### Crystals that contain aluminium: maximum zone-centre phonon frequency without LO shift and longitudinal speed of sound

The table below contains 9 crystals that contain aluminium. For each of them it gives the maximum zone-centre phonon frequency without LO shift and longitudinal speed of sound, which were calculated with PBEsol using VASP.

| crystal | structure | max. phonon at Γ, no LO shift (cm⁻¹) | longitudinal speed of sound (km/s) |
|---|---|---|---|
| AlIn2Bi3 | P3m1 | 269.73 | 2.95 |
| Al3In | Cmmm | 262.36 | 4.51 |
| AlCoAg | I4mm | 314.22 | 5.41 |
| Hf2AlN | P6_3/mmc | 554.23 | 5.47 |
| AlCo2Ru | Heusler | 323.68 | 6.24 |
| TiAlIrRu | F-43m | 330.35 | 6.28 |
| Al5As3P2 | I-4m2 | 444.47 | 6.47 |
| Y2ScAlN4 | Cmmm | 665.71 | 8.15 |
| NbAlO4 | Pbcn | 840.41 | 8.86 |

In most cases, a crystal whose maximum zone-centre phonon frequency without LO shift is higher also has a longitudinal speed of sound that is higher, although there are exceptions. Not every pair follows the trend. Hf2AlN, whose maximum zone-centre phonon frequency without LO shift is higher than that of TiAlIrRu (554.23 cm⁻¹ versus 330.35 cm⁻¹), has a longitudinal speed of sound of 5.47 km/s, which is lower than the 6.28 km/s found for TiAlIrRu. NbAlO4 has the highest maximum zone-centre phonon frequency without LO shift in this set, 840.41 cm⁻¹, while Al3In has the lowest, 262.36 cm⁻¹.